Mean nearest-neighbour distance and density of crystals of space group P3m1

The table below lists mean nearest-neighbour distance and density for 16 crystals of space group P3m1, calculated with rev-vdW-DF2 in VASP 6.6.1. The mean atomic mass column comes from the formulas, not from the calculations.

```
crystal      mean nearest-neighbour distance (Å)  mean atomic mass (u)  density (g/cm³)
PtWSnTe6                                    2.82                140.36             8.47
WMoTe3S                                     2.64                115.77             8.26
NbGe2SbTe5                                  2.85                110.88             6.55
W3MoTe4S4                                   2.56                107.18             8.33
Ta4Ge3Sn2C3                                 2.31                101.26             9.17
ZrTeSe                                      2.76                 99.27             5.97
Si5Pb3                                      2.49                 95.25             5.94
InFeTeSe                                    2.58                 94.31             6.15
Zr4Te4SeS3                                  2.70                 87.54             5.37
TaSnSe2S2                                   2.58                 86.95             6.42
AuBBrN                                      1.81                 75.42             7.67
Ge5Se7S3                                    2.53                 67.48             5.10
Si5Ge3PbC3                                  2.21                 50.13             5.22
Si2SnC3                                     1.88                 35.15             4.61
AlInBN3                                     1.82                 32.44             5.24
InB3P2N2                                    1.86                 29.65             3.54
```

There is a tendency for mean nearest-neighbour distance and mean atomic mass to go up together, with some exceptions. Compare TaSnSe2S2 and Ta4Ge3Sn2C3: mean nearest-neighbour distance 2.58 Å and 2.31 Å, mean atomic mass 86.95 u and 101.26 u. Here the crystal with the larger mean nearest-neighbour distance has the lower mean atomic mass, against the trend. Zr4Te4SeS3 and W3MoTe4S4 form another exception: Zr4Te4SeS3 has the larger mean nearest-neighbour distance (2.70 Å against 2.56 Å), yet its mean atomic mass, 87.54 u, is lower than the 107.18 u of W3MoTe4S4. Of all entries, NbGe2SbTe5 shows the largest mean nearest-neighbour distance (2.85 Å) and AuBBrN the smallest (1.81 Å).